Calculations with VASP at the PBEsol level yielded the band gap and Young's modulus reported below for 9 crystals that contain nitrogen.

| crystal | structure | band gap (eV) | Young's modulus (GPa) |
|---|---|---|---|
| SbNO | I2_12_12_1 | 0.996 | 25 |
| In3AsPN | Imm2 | 0.000 | 81 |
| Sc3AlN4 | P-43m | 2.455 | 133 |
| Ga3As2N | Cmc2_1 | 0.671 | 138 |
| AlIn2N3 | Immm | 0.896 | 298 |
| LaZrN2 | R-3m | 0.000 | 305 |
| CrN | I4/mmm | 0.000 | 367 |
| Mn3GaN | Pm-3m | 0.000 | 379 |
| Si5SnN8 | F-43m | 3.312 | 454 |

Of all entries, Si5SnN8 shows the highest Young's modulus, 454 GPa, and SbNO the lowest, 25 GPa. Within this table, the band gap and the Young's modulus show no clear relation to each other.